The table below collects the calculated gap between filled and empty levels, distance to the site's neighbours and change in volume per atom of 10 point defects in crystals that contain oxygen, obtained with r2SCAN in the unnamed plane-wave code.

| crystal | crystal structure | defect | gap between filled and empty levels (eV) | mean distance to neighbours (Å) | change in volume (%) |
|---|---|---|---|---|---|
| LuGaO3 | P6_3cm | Ti-doped, cell of 30 atoms | 0.0 | 2.17 | −2.069 |
| WO3 | P6/mmm | 16.7% Mn | 0.0 | 1.87 | −1.770 |
| LiTaO3 | R3c | Co-doped, cell of 40 atoms | 0.0 | 1.93 | −1.307 |
| ZrO2 | P2_1/c | 12.5% Ru | 0.5 | 2.15 | −0.815 |
| ZrHf2TiO8 | I-4 | Nb-doped, cell of 24 atoms | 1.0 | 2.17 | −0.754 |
| MgWO4 | P2/c | 12.5% Cu | 0.9 | 2.08 | −0.068 |
| ZnSnO3 | R-3 | Ge-doped, cell of 40 atoms | 1.1 | 2.27 | 2.071 |
| Hf2SiGeO8 | I-4 | Sb-doped, cell of 60 atoms | 0.0 | 1.97 | 2.310 |
| SrZrO3 | Pnma | S-doped, cell of 40 atoms | 3.7 | 2.42 | 2.741 |
| CaV2O6 | C2/m | Se-doped, cell of 54 atoms | 1.9 | 2.19 | 3.623 |

Where the gap between filled and empty levels is larger, the distance to the site's neighbours is usually larger too. An exception appears with MgWO4 with 12.5% Cu and Ti-doped LuGaO3. Although MgWO4 with 12.5% Cu has the larger gap between filled and empty levels (0.9 eV against 0.0 eV), its distance to the site's neighbours of 2.08 Å is smaller than the 2.17 Å of Ti-doped LuGaO3. On average, the distance to the site's neighbours is 2.25 Å for the 3 crystals that contain zirconium, against 2.07 Å for the rest.